### Minimum direct gap and electron affinity of films that contain zinc

The table lists minimum direct gap and electron affinity for 15 films that contain zinc, calculated with HSE06 in VASP 6.6.1. All structures used here come from a prior relaxation with r2SCAN.

```
crystal            crystal structure    film  minimum direct gap (eV)  electron affinity (eV)
ZnSnSb2(110)                   I-42d   6.7 Å                     0.75                     4.6
MgZn2CdS4(010)                    Cm   9.8 Å                     3.56                     3.3
Zn5Te4Se(010)                     Cm   6.4 Å                     2.74                     3.4
ZnSnAs2(110)                   I-42d   8.3 Å                     1.44                     4.2
MgZnO2(11-20)                    R3m   9.7 Å                     3.62                     3.1
ZnGeN2(11-20)                    R3m   8.0 Å                     1.42                     4.7
Zn2TeSe(11-20)                   R3m   4.1 Å                     3.34                     2.8
ZnCu2GeSe2S2(010)             Pmn2_1  13.2 Å                     1.78                     3.8
ZnIn4P4S(11-20)                  R3m   6.2 Å                     1.41                     4.3
Zn2BeSe2S(11-20)                P3m1   7.6 Å                     3.59                     2.9
MgZnCd3Te5(11-20)                R3m   9.0 Å                     2.43                     3.5
Zn2AgBO4(100)                  I-42m   4.7 Å                     2.56                     4.6
La2ZnNiO6(11-20)                 R-3   8.2 Å                     1.77                     5.4
ZnMoN2(11-20)               P6_3/mmc   4.3 Å                     0.96                     3.9
MgZn2Se3(11-20)                 P3m1   8.1 Å                     3.20                     3.3
```

For the electron affinity, the two ends of the table are Zn2TeSe(11-20) at 2.8 eV and La2ZnNiO6(11-20) at 5.4 eV. The minimum direct gap and the electron affinity tend to move in opposite directions: a larger minimum direct gap usually comes with a smaller electron affinity. La2ZnNiO6(11-20) and ZnMoN2(11-20) go against this. The minimum direct gap is 1.77 eV for La2ZnNiO6(11-20) and 0.96 eV for ZnMoN2(11-20), while the electron affinity is 5.4 eV for La2ZnNiO6(11-20) and 3.9 eV for ZnMoN2(11-20), so La2ZnNiO6(11-20) has the larger electron affinity despite its larger minimum direct gap. The same happens for Zn2AgBO4(100) and ZnSnAs2(110). Although Zn2AgBO4(100) has the larger minimum direct gap of the two (2.56 eV for Zn2AgBO4(100), 1.44 eV for ZnSnAs2(110)), its electron affinity is larger, with 4.6 eV against 4.2 eV for ZnSnAs2(110). A mean electron affinity of 3.2 eV holds for the 5 crystals that contain selenium, compared with 4.2 eV for the others. Compare ZnCu2GeSe2S2(010) and La2ZnNiO6(11-20). Their minimum direct gaps are nearly equal (1.78 eV against 1.77 eV), yet the electron affinity of ZnCu2GeSe2S2(010) is 3.8 eV and that of La2ZnNiO6(11-20) is 5.4 eV.